The mean nearest-neighbour distance and formation energy given here for 8 crystals of space group P-3m1 are results of PET-OMat-S+D3(BJ) calculations run in UPET.

| crystal | mean nearest-neighbour distance (Å) | formation energy (eV/atom) |
|---|---|---|
| GeSn3Se8 | 2.67 | −0.31 |
| W2TeSe3 | 2.57 | −0.42 |
| Sn3Se4S2 | 2.68 | −0.43 |
| CaBe2As2 | 2.42 | −0.61 |
| WSeS | 2.47 | −0.75 |
| BaMg2As2 | 2.82 | −0.93 |
| CaPb3I8 | 3.17 | −1.20 |
| Y2InN3 | 2.39 | −1.27 |

Among these crystals, the formation energy is highest for GeSn3Se8 (−0.31 eV/atom) and lowest for Y2InN3 (−1.27 eV/atom). Sorting by the formation energy gives no clear order in the mean nearest-neighbour distance. Averaged over the 4 crystals that contain selenium, the formation energy is −0.48 eV/atom. The remaining crystals average −1.00 eV/atom.